Table of volume per atom, density and formation energy for crystals of space group F-43m that contain nitrogen

We calculated the volume per atom, density and formation energy of 7 crystals of space group F-43m that contain nitrogen with PBEsol, using GPAW, and collected the results in the table below. The mean atomic mass needs no calculation of this kind, since the formula fixes it.

```
crystal    mean atomic mass (u)  volume per atom (Å³)  density (g/cm³)  formation energy (eV/atom)
Hf5SiN8                   73.76                 12.30             9.96                       -1.50
Zr5SiN8                   42.59                 12.46             5.67                       -1.46
SiGe5N8                   35.95                  9.73             6.13                       -0.24
Cs8BrN2Cl                100.55                 63.72             2.62                       -0.19
CaMgAgN                   46.57                 16.82             4.60                        0.22
SrMgAgN                   58.45                 18.58             5.22                        0.31
BaMgAgN                   70.88                 20.68             5.69                        0.41
```

Of all the crystals listed, Hf5SiN8 has the highest density at 9.96 g/cm³, while Cs8BrN2Cl has the lowest at 2.62 g/cm³. There is a tendency for a larger volume per atom to come with a lower density, with some exceptions. The trend does not hold for BaMgAgN and CaMgAgN. The volume per atom is 20.68 Å³ for BaMgAgN and 16.82 Å³ for CaMgAgN, while the density is 5.69 g/cm³ for BaMgAgN, which is higher than the 4.60 g/cm³ of CaMgAgN. The higher density of BaMgAgN comes from its heavier atoms. They average 70.88 u, against 46.57 u for CaMgAgN, which more than makes up for the larger volume per atom in BaMgAgN. On average, the density is 7.25 g/cm³ for the 3 crystals that contain silicon and 4.53 g/cm³ for all others.